**Density of states near the Fermi level, degree of spin polarisation near the Fermi level and net spin moment per atom of crystals that contain palladium**

For 10 crystals that contain palladium, the density of states near the Fermi level, degree of spin polarisation near the Fermi level and net spin moment per atom listed here come from calculations with LDA, carried out in SIESTA. These calculations started from structures already relaxed with PBE. Unlike the other columns, the mean atomic mass needs no calculation of this kind, since it comes straight from the formula.

| crystal | DOS within 0.2 eV of the Fermi level (states/eV per atom) | degree of spin polarisation (%) | net moment per atom (μB) | mean atomic mass (u) |
|---|---|---|---|---|
| Mn2Fe3Ni4Pd (P4mm) | 0.897 | 44.8 | 1.805 | 61.86 |
| Co5Pd (P-6m2) | 0.948 | 62.9 | 1.406 | 66.85 |
| MnNi2Pd (P4mm) | 1.254 | 60.4 | 1.325 | 69.69 |
| Fe2PdRh (P4/mmm) | 1.111 | 22.2 | 1.657 | 80.25 |
| Fe3Co2Pd5 (C2/m) | 1.002 | 71.7 | 1.439 | 81.75 |
| FeCoPd2 (Cmmm) | 1.044 | 73.0 | 1.387 | 81.90 |
| VPd3 (Cu3Au type) | 1.210 | 89.0 | 0.316 | 92.55 |
| FeNi3Pd3Pt (P-4m2) | 1.320 | 66.3 | 0.788 | 93.28 |
| FePd3 (Cu3Au type) | 0.872 | 45.6 | 1.046 | 93.78 |
| NiPd5 (P-3m1) | 1.934 | 35.8 | 0.306 | 98.47 |

The degree of spin polarisation near the Fermi level and the net spin moment per atom show no clear connection in this table. Of all the crystals listed, VPd3 has the highest degree of spin polarisation near the Fermi level, namely 89.0 %, and Fe2PdRh the lowest, namely 22.2 %. The 3 crystals in the table that contain cobalt have a mean degree of spin polarisation near the Fermi level of 69.2 %, compared with 52.0 % for the rest. Close as Mn2Fe3Ni4Pd and FePd3 are in degree of spin polarisation near the Fermi level (44.8 % and 45.6 %), they stand well apart in net spin moment per atom: 1.805 μB for Mn2Fe3Ni4Pd, 1.046 μB for FePd3.